Below are elastic constant C11, elastic constant C12 and linear thermal expansion coefficient at 300 K of 10 crystals that contain bromine. The values come from PBEsol calculations run in Quantum ESPRESSO.

| crystal | structure | C11 (GPa) | C12 (GPa) | linear thermal expansion at 300 K (×10⁻⁶/K) |
|---|---|---|---|---|
| CuBr | wurtzite | 71.0 | 48.7 | 9.98 |
| Sr2BrN | R-3m | 96.0 | 30.7 | 16.43 |
| Ca2PBr | R-3m | 79.1 | 23.2 | 20.32 |
| BaBrF | P4/nmm | 70.5 | 26.5 | 22.45 |
| BaBr2 | fluorite | 48.9 | 17.9 | 23.54 |
| SrBr2 | fluorite | 63.4 | 15.8 | 24.73 |
| AgBr | rock salt | 79.4 | 39.6 | 27.29 |
| TlBr | rock salt | 50.0 | 7.1 | 33.56 |
| RbBr | rock salt | 33.5 | 4.2 | 39.00 |
| LiBr | rock salt | 52.6 | 16.9 | 43.88 |

As a rule, the elastic constant C11 is higher in crystals whose elastic constant C12 is higher. An exception: CuBr has a higher elastic constant C12 than Sr2BrN (48.7 GPa, 30.7 GPa), while its elastic constant C11 of 71.0 GPa is lower than the 96.0 GPa of Sr2BrN. Elastic constant C11 is highest for Sr2BrN, at 96.0 GPa, and lowest for RbBr, at 33.5 GPa.